## Electron affinity, minimum direct gap and ionisation energy of films with (111) faces

The table lists 14 films with (111) faces together with their electron affinity, minimum direct gap and ionisation energy, as calculated with HSE06@PBE in GPAW. For the geometry, we relied on structures relaxed earlier with r2SCAN.

```json
[
  {"crystal": "C(111)", "crystal structure": "diamond", "film": "4.1 Å, H-capped", "electron affinity (eV)": 0.85, "minimum direct gap (eV)": 3.836, "ionisation energy (eV)": 4.7},
  {"crystal": "K2S(111)", "crystal structure": "antifluorite", "film": "17.0 Å", "electron affinity (eV)": 0.97, "minimum direct gap (eV)": 3.080, "ionisation energy (eV)": 3.9},
  {"crystal": "Rb2S(111)", "crystal structure": "antifluorite", "film": "13.6 Å", "electron affinity (eV)": 0.98, "minimum direct gap (eV)": 2.843, "ionisation energy (eV)": 3.6},
  {"crystal": "SrF2(111)", "crystal structure": "fluorite", "film": "6.6 Å", "electron affinity (eV)": 1.14, "minimum direct gap (eV)": 8.382, "ionisation energy (eV)": 9.5},
  {"crystal": "K2Te(111)", "crystal structure": "antifluorite", "film": "4.8 Å", "electron affinity (eV)": 1.32, "minimum direct gap (eV)": 2.748, "ionisation energy (eV)": 3.9},
  {"crystal": "BaCl2(111)", "crystal structure": "fluorite", "film": "8.4 Å", "electron affinity (eV)": 1.47, "minimum direct gap (eV)": 6.734, "ionisation energy (eV)": 8.1},
  {"crystal": "Mg2Ge(111)", "crystal structure": "antifluorite", "film": "7.3 Å", "electron affinity (eV)": 2.45, "minimum direct gap (eV)": 1.320, "ionisation energy (eV)": 3.6},
  {"crystal": "Mg2Si(111)", "crystal structure": "antifluorite", "film": "11.0 Å", "electron affinity (eV)": 2.57, "minimum direct gap (eV)": 1.841, "ionisation energy (eV)": 3.6},
  {"crystal": "Si(111)", "crystal structure": "diamond", "film": "6.3 Å, H-capped", "electron affinity (eV)": 3.20, "minimum direct gap (eV)": 2.722, "ionisation energy (eV)": 5.3},
  {"crystal": "Cs2SnCl6(111)", "crystal structure": "Fm-3m", "film": "6.2 Å", "electron affinity (eV)": 3.44, "minimum direct gap (eV)": 4.370, "ionisation energy (eV)": 7.8},
  {"crystal": "Cs2SnBr6(111)", "crystal structure": "Fm-3m", "film": "6.2 Å", "electron affinity (eV)": 4.18, "minimum direct gap (eV)": 2.928, "ionisation energy (eV)": 7.1},
  {"crystal": "Cs2PtI6(111)", "crystal structure": "Fm-3m", "film": "19.5 Å", "electron affinity (eV)": 4.57, "minimum direct gap (eV)": 1.458, "ionisation energy (eV)": 6.0},
  {"crystal": "Rb2PtI6(111)", "crystal structure": "Fm-3m", "film": "12.9 Å", "electron affinity (eV)": 4.67, "minimum direct gap (eV)": 1.441, "ionisation energy (eV)": 6.1},
  {"crystal": "CdF2(111)", "crystal structure": "fluorite", "film": "12.5 Å", "electron affinity (eV)": 4.69, "minimum direct gap (eV)": 5.478, "ionisation energy (eV)": 9.9}
]
```

None of the other crystals reaches the minimum direct gap of SrF2(111), which is 8.382 eV, and none goes below that of Mg2Ge(111), which is 1.320 eV. Where the minimum direct gap is larger, the ionisation energy is usually higher too. Compare Rb2S(111) with Rb2PtI6(111). The minimum direct gap is larger for Rb2S(111) (2.843 eV against 1.441 eV), but the ionisation energy of Rb2S(111) is lower (3.6 eV against 6.1 eV). Likewise, K2S(111) has a larger minimum direct gap than Cs2PtI6(111) (3.080 eV and 1.458 eV), while its ionisation energy is lower, with 3.9 eV for K2S(111) and 6.0 eV for Cs2PtI6(111).